### The gap between filled and empty levels, maximum atomic spin moment and defect formation energy of point defects in crystals that contain aluminium

The table below lists the gap between filled and empty levels, maximum atomic spin moment and defect formation energy of 6 point defects in crystals that contain aluminium, all of which were calculated with PBE in GPAW 26.7.0.

```
crystal,crystal structure,defect,gap between filled and empty levels (eV),max. spin moment of an atom (μB),defect formation energy (eV)
AlBSbAs,R3m,"H interstitial, cell of 29 atoms",0.070,0.2,0.8
AlAs,wurtzite,"As interstitial, cell of 49 atoms",0.108,0.1,2.8
Al3As2P,Cm,"As vacancy (site 3 of 4), cell of 35 atoms",0.038,0.1,4.0
AlGaS3,C2/m,"S-on-Al antisite, cell of 30 atoms",0.187,0.2,4.8
AlBN2,Cm,"N vacancy (site 3 of 4), −0.5% biaxial strain in the (001) plane, cell of 31 atoms",0.244,0.1,5.0
CaAlF5,C2/c,"F vacancy (site 1 of 3), cell of 27 atoms",0.907,0.1,6.5
```

The two ends of the range of gap between filled and empty levels are the F vacancy in CaAlF5, with the largest gap between filled and empty levels of 0.907 eV, and the As vacancy in Al3As2P, with the smallest gap between filled and empty levels of 0.038 eV. There is a tendency in the table for a larger gap between filled and empty levels to go together with a higher defect formation energy, even if not every crystal fits it. The H interstitial in AlBSbAs does not follow this trend, however: its gap between filled and empty levels is larger than that of the As vacancy in Al3As2P (0.070 eV against 0.038 eV), yet its defect formation energy, 0.8 eV, is lower than the 4.0 eV of the As vacancy in Al3As2P.

Here the defects are neutral, with energies calculated for the exchange of atoms with the pure elements.